### Sheets that contain tellurium: band gap and electron affinity

Using HSEsol in VASP 6.6.1, the band gap and electron affinity were calculated for 7 sheets that contain tellurium, and the results are tabulated below. All structures were relaxed with PBE+D3(BJ) before these calculations.

```
crystal	form	band gap (eV)	electron affinity (eV)
GaTe	parallel, Te over Te	1.70	3.797
Sb2Te3	single layer	1.22	3.980
Bi2Te3	parallel, Te over Te	1.15	4.358
Cr2SiGeTe6	2 layers	1.01	4.332
CrGeTe3	2 layers	0.91	4.387
Bi3SbTe6	2 layers	0.75	4.482
Sb2TeSe2	2 layers	0.69	4.726
```

Sb2TeSe2 has the largest electron affinity (4.726 eV), while GaTe has the smallest electron affinity (3.797 eV). As a tendency, a larger electron affinity goes with a smaller band gap. Bi2Te3 and Cr2SiGeTe6 run against this: Bi2Te3 has the larger electron affinity (4.358 eV against 4.332 eV), yet its band gap is larger, 1.15 eV against 1.01 eV.